### Computed electron affinity, band gap, ionisation energy and surface energy of films that contain silver

We report the electron affinity, band gap, ionisation energy and surface energy of 13 films that contain silver. All values were obtained from PBEsol calculations performed with Quantum ESPRESSO 7.5.

| crystal | crystal structure | film | electron affinity (eV) | band gap (eV) | ionisation energy (eV) | surface energy (J/m²) |
|---|---|---|---|---|---|---|
| LiAg2BrCl2(11-20) | P3m1 | 3.8 Å | 3.7 | 2.60 | 6.26 | 0.129 |
| GaAgO2(110) | I-42d | 7.2 Å | 5.4 | 0.73 | 6.13 | 0.999 |
| InAgS2(110) | I-42d | 4.1 Å | 4.1 | 2.00 | 6.07 | 0.360 |
| Ag2IBr(11-20) | R3m | 6.7 Å | 3.8 | 1.90 | 5.75 | 0.075 |
| Ag2GeS3(100) | Cmc2_1 | 11.7 Å | 4.5 | 1.06 | 5.60 | 0.169 |
| AgCl(110) | rock salt | 9.6 Å | 4.7 | 0.79 | 5.47 | 0.390 |
| InAgO2(11-20) | R-3m | 6.6 Å | 4.7 | 0.54 | 5.21 | 0.917 |
| AgAsO2(001) | C2 | 6.3 Å | 2.9 | 2.23 | 5.16 | 0.319 |
| NaAgCl2(110) | P4/mmm | 8.3 Å | 3.7 | 1.36 | 5.05 | 0.180 |
| Ag2O(111) | Pn-3m | 10.9 Å | 4.6 | 0.39 | 5.04 | 0.597 |
| AgBiO2(010) | C2/m | 3.5 Å | 3.0 | 1.98 | 4.98 | 0.265 |
| LiAgTe(110) | half-Heusler | 9.2 Å | 3.2 | 1.15 | 4.35 | 0.301 |
| KAgO2(010) | P2_1/c | 7.4 Å | 3.8 | 0.30 | 4.07 | 0.732 |

The band gap ranges from 0.30 eV for KAgO2(010) to 2.60 eV for LiAg2BrCl2(11-20). The surface energy generally runs counter to the band gap, being lower in crystals whose band gap is larger. One departure from the trend concerns InAgS2(110) and Ag2GeS3(100): the band gap of InAgS2(110) is larger (2.00 eV versus 1.06 eV), yet its surface energy (0.360 J/m²) is higher than that of Ag2GeS3(100) (0.169 J/m²).